Fermi velocities of crystals of space group P-4m2

For 6 crystals of space group P-4m2, we calculated the Fermi velocities with PBEsol as implemented in ABINIT. Unlike the other columns, the mean atomic mass was not calculated but taken from the formula.

```
crystal,mean Fermi velocity (×10⁵ m/s),mean atomic mass (u)
NbGe2Sn,3.529,89.22
Al2AsN,5.257,35.72
Si2GeC,5.223,35.20
AlSbP2,5.163,52.67
In2AsN,2.922,79.64
MoSiC2,3.887,37.01
```

The highest Fermi velocity in the table belongs to Al2AsN, at 5.257 ×10⁵ m/s, and the lowest Fermi velocity to In2AsN, at 2.922 ×10⁵ m/s. In most cases, the crystals with the higher mean atomic mass have the lower Fermi velocity. The tendency does not hold for NbGe2Sn and In2AsN. Although NbGe2Sn has a higher mean atomic mass, 89.22 u compared with 79.64 u, its Fermi velocity of 3.529 ×10⁵ m/s is higher than the 2.922 ×10⁵ m/s of In2AsN.